**Computed mean nearest-neighbour distance and surface energy for films that contain sulfur**

For 11 films that contain sulfur I ran Stillinger-Weber calculations in LAMMPS to get the mean nearest-neighbour distance and surface energy. The values are in the table.

| crystal | crystal structure | film | mean nearest-neighbour distance (Å) | surface energy (J/m²) |
|---|---|---|---|---|
| Zn2Cd3S5(010) | Cm | 7.9 Å | 2.4146 | 1.002 |
| Cd4SeS3(11-20) | P3m1 | 10.6 Å | 2.5360 | 0.873 |
| Zn3SeS2(100) | Imm2 | 7.7 Å | 2.3725 | 1.084 |
| ZnHgTeS(11-20) | R3m | 8.6 Å | 2.4740 | 0.683 |
| CdS(110) | zinc blende | 10.4 Å | 2.5266 | 0.919 |
| Zn2CdSeS2(11-20) | P3m1 | 7.9 Å | 2.3975 | 0.942 |
| Zn4SeS3(010) | Cm | 9.6 Å | 2.3637 | 1.101 |
| HgS(110) | zinc blende | 18.7 Å | 2.5366 | 0.662 |
| Cd2TeS(11-20) | R3m | 8.7 Å | 2.5984 | 0.658 |
| CdHgS2(11-20) | R3m | 8.3 Å | 2.5293 | 0.790 |
| CdHgSeS(11-20) | R3m | 8.4 Å | 2.5500 | 0.716 |

The surface energy of Zn4SeS3(010), 1.101 J/m², is the highest surface energy here, while that of Cd2TeS(11-20), 0.658 J/m², is the lowest surface energy. Crystals with a higher surface energy mostly have a smaller mean nearest-neighbour distance, though not in every case.

I note Cd4SeS3(11-20) as an exception. Against ZnHgTeS(11-20), it has the higher surface energy (0.873 J/m² against 0.683 J/m²), while its mean nearest-neighbour distance is larger (2.5360 Å against 2.4740 Å). Taking only the 4 crystals that contain mercury, I get a mean surface energy of 0.713 J/m². The others give 0.940 J/m².